Here we have 20 point defects in crystals that contain titanium, and for each one the table lists the distance to the site's neighbours and change in volume per atom, all calculated with r2SCAN in VASP 6.6.1.

```
crystal    crystal structure                      defect  mean distance to neighbours (Å)  change in volume (%)
SrTiO3      cubic perovskite   W-doped, cell of 40 atoms                             1.94                   1.0
BaSrTi2O6               Amm2  Zr-doped, cell of 30 atoms                             2.08                   2.8
TiSiC2                  P3m1                       25% B                             2.10                   5.8
Zr2Ti3N5                R-3m   V-doped, cell of 40 atoms                             2.15                  -0.4
Ba3Ti2O7                Fmm2   H-doped, cell of 24 atoms                             2.18                   0.1
HfTi2C3                P-3m1                       25% W                             2.19                  -0.1
Ti2CN                  P-3m1                      25% Hf                             2.24                   5.5
HfTi2CN2                P3m1  Zr-doped, cell of 24 atoms                             2.26                   0.4
TiFe4Si3              P4/mmm  Sb-doped, cell of 32 atoms                             2.46                   2.8
Hf2TiCN2                P3m1  Se-doped, cell of 24 atoms                             2.47                   5.1
TiS2                   Fd-3m                    3.12% Se                             2.56                   0.3
Zr4HfTiN6                 Cm                    16.7% Se                             2.56                  12.1
TiSnO3                  P4mm  Ag-doped, cell of 30 atoms                             2.57                  -1.7
TiCo6W                P4/mmm  Zr-doped, cell of 32 atoms                             2.58                   1.5
HfTi3Si4                  Pm                    12.5% Al                             2.66                   1.6
TiInNi2              Heusler                    12.5% Hf                             2.68                   1.0
NaLaTi2O6              I-42m  Li-doped, cell of 40 atoms                             2.73                  -0.4
TiMo7                   Cmmm                    7.14% Nb                             2.75                   0.9
TiPtGe          half-Heusler  La-doped, cell of 24 atoms                             2.78                   4.8
TiSb2                 I4/mcm  Mo-doped, cell of 24 atoms                             2.90                  -0.5
```

If we look down the change in volume per atom column, Zr4HfTiN6 with 16.7% Se has the largest change in volume per atom, 12.1 %, while Ag-doped TiSnO3 has the smallest change in volume per atom, -1.7 %. As for change in volume per atom and distance to the site's neighbours, I can't see a clear link between them in these numbers. Split the table into the 5 crystals that contain nitrogen and the others, and the mean change in volume per atom is 4.5 % for the first group and 1.3 % for the second.